# Calculated density and mean nearest-neighbour distance of crystals that contain platinum

For 12 crystals that contain platinum, the density and mean nearest-neighbour distance were calculated with LDA, using SIESTA, and are collected in the table. The mean atomic mass was obtained from the formula, not from the calculations.

```
crystal           mean atomic mass (u)  density (g/cm³)  mean nearest-neighbour distance (Å)
Pt4Te2Se3S3 (Pm)                114.05             9.33                               2.4457
PdPt (P4/mmm)                   150.75            17.36                               2.7283
AgPt (Pmmn)                     151.48            16.32                               2.7185
PtReS4 (P2/m)                    84.92             8.45                               2.3615
Li2PtH2 (I4/mmm)                 42.20             7.61                               1.7642
PtSb2 (Pa-3)                    146.20            10.84                               2.6738
Ni2Pt4Ge3 (Amm2)                123.96            14.70                               2.4515
TiPt7Si5Ge3 (Pm)                110.73            12.04                               2.4516
PtIrSi2 (P2_1/m)                110.87            12.83                               2.3985
Al2Pt (I4/mcm)                   83.01             8.72                               2.6133
NiPt (P4/mmm)                   126.89            16.89                               2.5790
Cu2Pt (I4/mmm)                  107.39            14.62                               2.4763
```

- Crystals with a larger mean nearest-neighbour distance mostly have a higher mean atomic mass as well.
- Not all crystals follow this pattern. For Al2Pt, the mean nearest-neighbour distance is 2.6133 Å and thus larger than the 2.4457 Å of Pt4Te2Se3S3, while the mean atomic mass of Al2Pt (83.01 u) is lower than that of Pt4Te2Se3S3 (114.05 u).
- PdPt shows the largest mean nearest-neighbour distance of the table and Li2PtH2 the smallest.

LDA usually gives volumes slightly smaller than measured, and so densities slightly too high.